## Mean nearest-neighbour distance and Fermi velocity of crystals of space group R-3m

We calculated mean nearest-neighbour distance and Fermi velocity for 12 crystals of space group R-3m with AM05, using VASP. The table gives the results.

| crystal | mean nearest-neighbour distance (Å) | mean Fermi velocity (×10⁵ m/s) |
|---|---|---|
| AlCu | 2.58 | 8.788 |
| CaGa2 | 2.78 | 6.892 |
| HfWC2 | 2.21 | 6.254 |
| ZrWC2 | 2.21 | 6.023 |
| TiWC2 | 2.15 | 6.005 |
| Ti2CO | 2.11 | 4.841 |
| CaGe2 | 2.72 | 4.561 |
| TiMo | 2.66 | 4.257 |
| CoCu3 | 2.49 | 4.184 |
| PdRuO2 | 2.01 | 3.385 |
| TiPd | 2.73 | 3.247 |
| FeCoNi2 | 2.45 | 3.020 |

No clear link between the Fermi velocity and the mean nearest-neighbour distance appears here.